## The maximum shift of a host atom and defect formation energy of germanium vacancies

We collect here the maximum shift of a host atom and defect formation energy of 12 germanium vacancies. PET-OMAD-S calculations in UPET 0.3.1 provide every value.

```
crystal	crystal structure	defect	max. shift of a host atom (Å)	defect formation energy (eV)
GePb3C2	P3m1	Ge vacancy, cell of 23 atoms	0.698	-1.439
SiGe3Sn4	Pm	Ge vacancy (site 3 of 3), cell of 31 atoms	0.711	1.434
W2MoSi4Ge2	Imm2	Ge vacancy, cell of 26 atoms	0.157	1.737
WSiGe	I4mm	Ge vacancy, cell of 26 atoms	0.196	1.780
Si4Ge3C	P-43m	Ge vacancy, cell of 31 atoms	0.509	1.811
Ge	P6_3/mmc	Ge vacancy (site 2 of 2), cell of 71 atoms	0.457	1.929
SiGe2Sn	P3m1	Ge vacancy (next to 3 Ge and 1 Sn), cell of 35 atoms	0.788	2.208
Si3Ge13	Cm	Ge vacancy (site 12 of 13), cell of 31 atoms	1.952	2.218
SiGe7	Amm2	Ge vacancy (site 2 of 5), cell of 31 atoms	0.837	2.231
Si11Ge5	Pm	Ge vacancy (site 2 of 5), cell of 31 atoms	0.424	2.685
Ta3Ge	Pm-3n	Ge vacancy, cell of 31 atoms	0.006	3.395
Ta6GeSn	Pm-3	Ge vacancy, cell of 31 atoms	0.011	4.450
```

We find no clear connection between the defect formation energy and the maximum shift of a host atom among these crystals.

The defects are neutral, and their energies refer to atoms exchanged with the pure elements.